# Table of band gap, ionisation energy and electron affinity for films that contain bromine

The following table holds calculated band gap, ionisation energy and electron affinity for 9 films that contain bromine. The calculations used PBE and were run in CP2K. The geometries come from an earlier relaxation with PBEsol.

```
crystal            crystal structure                    film  band gap (eV)  ionisation energy (eV)  electron affinity (eV)
LiCrPBr(11-20)                  P3m1                   7.0 Å           0.34                    4.67                    4.33
Cd2AsBr(11-20)                  P3m1                   4.2 Å           1.17                    5.28                    4.11
AlAuAsBr(010)                     Cc                  13.7 Å           1.79                    5.33                    3.54
SrCaPBr(110)                  P4/mmm                  12.3 Å           0.76                    3.34                    2.58
CsK3Tl2Br6(11-20)                  –  7 Å, Tl at the surface           3.36                    5.68                    2.32
LiBr(10-10)                 wurtzite                  14.3 Å           4.89                    7.07                    2.18
CsRb2K3Br6(11-20)                  –  7 Å, Rb at the surface           3.80                    5.58                    1.77
SrBrF(100)                    P4/nmm                   6.3 Å           3.87                    5.56                    1.69
Cs2NaBr3(11-20)                P-3m1                   9.5 Å           3.85                    5.50                    1.65
```

- With 7.07 eV, LiBr(10-10) has the highest ionisation energy of all, while the ionisation energy of SrCaPBr(110), 3.34 eV, is the lowest in the table.
- On the whole, a larger band gap goes with a higher ionisation energy.
- SrBrF(100) and CsK3Tl2Br6(11-20) go against this tendency: SrBrF(100) has the larger band gap of the two (3.87 eV against 3.36 eV), yet its ionisation energy, 5.56 eV, is lower than that of CsK3Tl2Br6(11-20), 5.68 eV.